### Density, formation energy and longitudinal speed of sound computed for crystals of three elements

Calculations with PW91 in GPAW were carried out for 6 crystals of three elements, and the resulting density, formation energy and longitudinal speed of sound are tabulated below. The mean atomic mass column follows directly from the formula, not from the calculations.

| crystal | structure | mean atomic mass (u) | density (g/cm³) | formation energy (eV/atom) | longitudinal speed of sound (km/s) |
|---|---|---|---|---|---|
| Na4HF3 | Pm-3m | 19 | 2.4 | −2.11 | 5.7 |
| Na4H3F | Pm-3m | 14 | 1.7 | −0.84 | 5.7 |
| ScInN2 | P4/mmm | 47 | 6.4 | −0.76 | 7.2 |
| GaAl3As4 | P-43m | 56 | 4.0 | −0.48 | 5.5 |
| GaAlAs2 | P-4m2 | 62 | 4.3 | −0.44 | 5.3 |
| Ga3AlAs4 | P-43m | 67 | 4.7 | −0.39 | 5.0 |

The formation energy mostly decreases as the longitudinal speed of sound increases. This does not hold for ScInN2 and Na4HF3. The longitudinal speed of sound of ScInN2 is higher, 7.2 km/s against 5.7 km/s, while its formation energy is higher, −0.76 eV/atom against −2.11 eV/atom.